Table of mean nearest-neighbour distance and work function for a set of films that contain molybdenum

We ran LDA calculations in Quantum ESPRESSO for 9 films that contain molybdenum. The table gives the resulting mean nearest-neighbour distance and work function for each of them.

```json
[
  {"crystal": "NbMo5(010)", "crystal structure": "Cmmm", "film": "20.0 Å", "mean nearest-neighbour distance (Å)": 2.671, "work function (eV)": 4.84},
  {"crystal": "ReWMo(001)", "crystal structure": "–", "film": "13 Å, Mo at the surface", "mean nearest-neighbour distance (Å)": 2.634, "work function (eV)": 5.00},
  {"crystal": "WMo(100)", "crystal structure": "Cmmm", "film": "9.4 Å", "mean nearest-neighbour distance (Å)": 2.625, "work function (eV)": 4.37},
  {"crystal": "WMoSi4(100)", "crystal structure": "C2/m", "film": "7.8 Å", "mean nearest-neighbour distance (Å)": 2.512, "work function (eV)": 4.60},
  {"crystal": "Ni3Mo(100)", "crystal structure": "Pmmn", "film": "4.1 Å", "mean nearest-neighbour distance (Å)": 2.381, "work function (eV)": 5.34},
  {"crystal": "HfMoCN(11-20)", "crystal structure": "P3m1", "film": "4.4 Å", "mean nearest-neighbour distance (Å)": 2.056, "work function (eV)": 4.10},
  {"crystal": "Mo2P2O(0001)", "crystal structure": "R-3m", "film": "12.4 Å", "mean nearest-neighbour distance (Å)": 2.041, "work function (eV)": 5.04},
  {"crystal": "Mo2N(10-11)", "crystal structure": "R-3m", "film": "4.9 Å", "mean nearest-neighbour distance (Å)": 2.040, "work function (eV)": 4.45},
  {"crystal": "MoB(110)", "crystal structure": "I4_1/amd", "film": "6.5 Å", "mean nearest-neighbour distance (Å)": 1.985, "work function (eV)": 4.97}
]
```

There is no clear link between the work function and the mean nearest-neighbour distance in these results. Take ReWMo(001) and MoB(110). Their work function is almost the same, 5.00 eV and 4.97 eV, but the mean nearest-neighbour distance comes out clearly different, 2.634 Å and 1.985 Å. The largest mean nearest-neighbour distance belongs to NbMo5(010) and the smallest mean nearest-neighbour distance to MoB(110), with 2.671 Å and 1.985 Å respectively.